Calculated elastic constant C13, transverse speed of sound and elastic constant C33 (method PET-OMat-S, code UPET) are tabulated for 8 crystals that contain lanthanum.

| crystal | structure | C13 (GPa) | transverse speed of sound (km/s) | C33 (GPa) |
|---|---|---|---|---|
| LaEuTi2O6 | P4/mmm | 103 | 3.6 | 319.08 |
| LaMg2Co9 | R-3m | 75 | 2.4 | 203.99 |
| LaFe2BiO6 | R3 | 62 | 2.9 | 155.76 |
| LaEuV2O8 | I-4m2 | 62 | 2.8 | 250.84 |
| La2AlFeO6 | P4/mmm | 61 | 4.0 | 270.47 |
| LaFe2SbO6 | R3 | 45 | 2.7 | 124.67 |
| La5Sn3 | P6_3/mcm | 28 | 1.9 | 49.70 |
| NaLi2LaSb2 | P-3m1 | 19 | 2.5 | 63.80 |

The transverse speed of sound ranges from 1.9 km/s for La5Sn3 to 4.0 km/s for La2AlFeO6. Where the transverse speed of sound is higher, the elastic constant C33 is usually higher too.

LaFe2SbO6 has a higher transverse speed of sound than LaMg2Co9, 2.7 km/s against 2.4 km/s, but a lower elastic constant C33, 124.67 GPa against 203.99 GPa. This runs against the trend. The mean transverse speed of sound is 3.2 km/s for the 5 crystals that contain oxygen and 2.3 km/s for all others.